Results on minimum direct gaps for crystals that contain silicon

Calculations with revPBE+D3(BJ) in CP2K 2026.2 have now been completed for 14 crystals that contain silicon, and the table presents the resulting minimum direct gaps. The structures used here were relaxed beforehand with PBEsol. The mean atomic mass is included for reference. It is obtained from the formula and does not depend on the calculations.

```
crystal          minimum direct gap (eV)  mean atomic mass (u)
ZnSiN2 (P3m1)                        0.8                    30
Si2Bi3PO14 (P1)                      0.8                    47
Si3GeSn2N8 (Pm)                      2.2                    36
SiGeO4 (Pmn2_1)                      2.7                    27
Zn2SiGeN4 (Pc)                       2.9                    36
BaSr3Si4N8 (Cm)                      3.0                    39
SiC (R3m)                            3.0                    20
Si3Ge3N8 (R3)                        3.2                    30
Si3SnO8 (C2)                         3.7                    28
MgSiO3 (C2/m)                        4.5                    20
Si3N4 (P6_3/m)                       4.6                    20
Si2GeO6 (C2)                         4.8                    25
SiO2 (Ima2)                          6.0                    20
SiO2 (P3_221)                        6.3                    20
```

A larger minimum direct gap is, for the most part, accompanied by a lower mean atomic mass. BaSr3Si4N8 and ZnSiN2 form an exception: the larger minimum direct gap belongs to BaSr3Si4N8 (3.0 eV, compared with 0.8 eV), whereas its mean atomic mass (39 u) is higher than that of ZnSiN2 (30 u).